Crystals that contain boron compared by minimum direct gaps

Below are 9 crystals that contain boron with their minimum direct gaps. The values come from HSE06@PBE calculations in GPAW 26.7.0. Before these calculations, the structures were relaxed with r2SCAN+D3(BJ). Unlike the other columns, the mean atomic mass comes directly from the formula.

```
crystal   structure  mean atomic mass (u)  minimum direct gap (eV)
B6AsN5        P-6m2                  17.5                      0.6
AlB5P3N3       Amm2                  18.0                      1.1
AlBP2          Pmm2                  24.9                      1.2
AlB7P8         Pmm2                  21.9                      1.2
GaBPN         P-6m2                  31.4                      1.3
AlB3As4        Imm2                  44.9                      1.3
InB3PN3        Pmm2                  27.5                      1.5
AlB3PN3        Pmm2                  16.6                      2.6
GaB3PN3        Pmm2                  21.9                      2.6
```

In this table the minimum direct gap and the mean atomic mass show no clear relation.